## Crystals of three elements: density, mean nearest-neighbour distance and minimum direct gap

The entries in the table are the density, mean nearest-neighbour distance and minimum direct gap of 11 crystals of three elements, computed with PBE+rVV10L in VASP. The column with the mean atomic mass is taken from the formula of each crystal rather than computed.

```
crystal     structure  density (g/cm³)  mean nearest-neighbour distance (Å)  minimum direct gap (eV)  mean atomic mass (u)
VCoSi    half-Heusler              5.8                                2.340                    1.035                  46.0
ZnHF     half-Heusler              4.7                                2.140                    1.990                  28.5
MoSeS             R3m              5.9                                2.456                    1.612                  69.0
NaInSe2          R-3m              5.0                                2.850                    1.156                  73.9
MgZnO2          P-4m2              4.2                                1.985                    1.847                  30.4
AlBN2           P-6m2              2.1                                1.660                    2.438                  16.5
LiInSe2          R-3m              5.4                                2.785                    0.996                  69.9
MoSeS           P-6m2              5.9                                2.474                    0.801                  69.0
LiInSe2        Pna2_1              4.4                                2.561                    1.602                  69.9
Sn2SeS         P2_1/m              5.6                                2.700                    0.763                  87.1
ZnSiO3            R-3              5.1                                1.829                    3.869                  28.3
```

If the crystals are compared in pairs, the one with the larger minimum direct gap mostly has the lower mean atomic mass. NaInSe2 and MoSeS (P-6m2) show that the rule can fail. The minimum direct gap is larger for NaInSe2 (1.156 eV) than for MoSeS (P-6m2) (0.801 eV), whereas the mean atomic mass is higher for NaInSe2 (73.9 u) than for MoSeS (P-6m2) (69.0 u). The mean minimum direct gap is 2.569 eV for the 3 crystals that contain zinc and 1.300 eV for all other crystals in the table.